## Calculated density and mean nearest-neighbour distance for crystals that contain silicon

We calculated the density and mean nearest-neighbour distance of 11 crystals that contain silicon with PBE. The calculations were run in GPAW 26.7.0, and the results are collected in the table below.

| crystal | structure | density (g/cm³) | mean nearest-neighbour distance (Å) |
|---|---|---|---|
| Zr5Si3 | P6_3/mcm | 5.8 | 2.7481 |
| Ti2NbWSi4 | Pmm2 | 6.6 | 2.6222 |
| Ti2TaSi4Ge2 | P2 | 6.6 | 2.5922 |
| ZrSiGe2 | Cm | 5.4 | 2.5825 |
| FeSi3 | Fm-3m | 4.7 | 2.5309 |
| Ta3Si5Ge8 | Pmm2 | 5.8 | 2.4528 |
| SiGe5 | P-62m | 4.7 | 2.4425 |
| Si5Sn | P2/m | 3.2 | 2.4093 |
| Ni2Pt2RuSi4 | P3m1 | 8.9 | 2.3694 |
| AlNi4Si | P-6m2 | 7.1 | 2.3504 |
| Si5Sn2C | P-42m | 3.9 | 2.2106 |

The density ranges from 3.2 g/cm³ for Si5Sn to 8.9 g/cm³ for Ni2Pt2RuSi4. No clear connection between the mean nearest-neighbour distance and the density can be seen in these data.